Data for crystals that contain nickel: degree of spin polarisation near the Fermi level and maximum zone-centre phonon frequency without LO shift

Listed here are the degree of spin polarisation near the Fermi level and maximum zone-centre phonon frequency without LO shift of 7 crystals that contain nickel, each value calculated with PBE in VASP.

| crystal | structure | degree of spin polarisation (%) | max. phonon at Γ, no LO shift (cm⁻¹) |
|---|---|---|---|
| CoNiW2 | P4/mmm | 0.20 | 217 |
| NiPd3 | Cu3Au type | 55.34 | 222 |
| Ni2AuIr | Pmmm | 1.43 | 229 |
| Co2NiIr | P4/mmm | 35.12 | 240 |
| CoNi2Cu | P4mm | 65.87 | 278 |
| FeNi2 | I4/mmm | 58.66 | 279 |
| FeNi6Pt | Fm-3m | 70.16 | 280 |

Crystals with a higher maximum zone-centre phonon frequency without LO shift mostly have a higher degree of spin polarisation near the Fermi level as well. I note Ni2AuIr and NiPd3 as one departure from the rule. The maximum zone-centre phonon frequency without LO shift of Ni2AuIr (229 cm⁻¹) is higher than that of NiPd3 (222 cm⁻¹), and still its degree of spin polarisation near the Fermi level, 1.43 %, is lower than 55.34 %. In this table the highest degree of spin polarisation near the Fermi level belongs to FeNi6Pt, with 70.16 %, and the lowest degree of spin polarisation near the Fermi level to CoNiW2, with 0.20 %.